For 20 crystals of two elements, minimum direct gaps were computed with PBEsol+D3(BJ), using GPAW, and are collected below. Relaxation of the structures was done separately, with r2SCAN, ahead of these runs. Mean atomic mass comes from the chemical formula, not from the calculations.

```
crystal             minimum direct gap (eV)  mean atomic mass (u)
GaAs (zinc blende)                      0.5                 72.32
InP (wurtzite)                          0.6                 72.90
CdS (P6_3mc)                            1.0                 72.23
CdS (wurtzite)                          1.0                 72.23
In2Se3 (P6_1)                           1.0                 93.31
B2Te5 (I4/m)                            1.1                 94.23
ZnSe (wurtzite)                         1.2                 72.18
CdO2 (Pa-3)                             1.3                 48.14
GaN (zinc blende)                       1.8                 41.87
ZnS (P6_3mc)                            2.0                 48.72
MgTe (P4_2/mnm)                         2.2                 75.95
ZnO2 (Pa-3)                             2.3                 32.46
Ga2O3 (R-3c)                            3.0                 37.49
MgS (P6_3mc)                            3.3                 28.18
Si3N4 (Fd-3m)                           3.3                 20.04
CaI2 (Pnnm)                             3.5                 97.96
NaN3 (R-3m)                             4.4                 16.25
AlN (rock salt)                         5.8                 20.49
Al2O3 (R-3c)                            6.1                 20.39
SiO2 (P3_221)                           6.2                 20.03
```

Crystals with a higher mean atomic mass tend to have a smaller minimum direct gap, though not in every case. An exception is CaI2 against ZnSe. Its mean atomic mass is higher (97.96 u against 72.18 u), yet its minimum direct gap is larger (3.5 eV against 1.2 eV). Those that contain cadmium, 3 in number, average a minimum direct gap of 1.1 eV. For the other crystals the mean is 2.8 eV. A pair worth recording: Si3N4 and Al2O3, nearly matched in mean atomic mass (20.04 u, 20.39 u) but clearly apart in minimum direct gap (3.3 eV, 6.1 eV). The largest minimum direct gap in the table belongs to SiO2 (6.2 eV), the smallest minimum direct gap to GaAs (0.5 eV).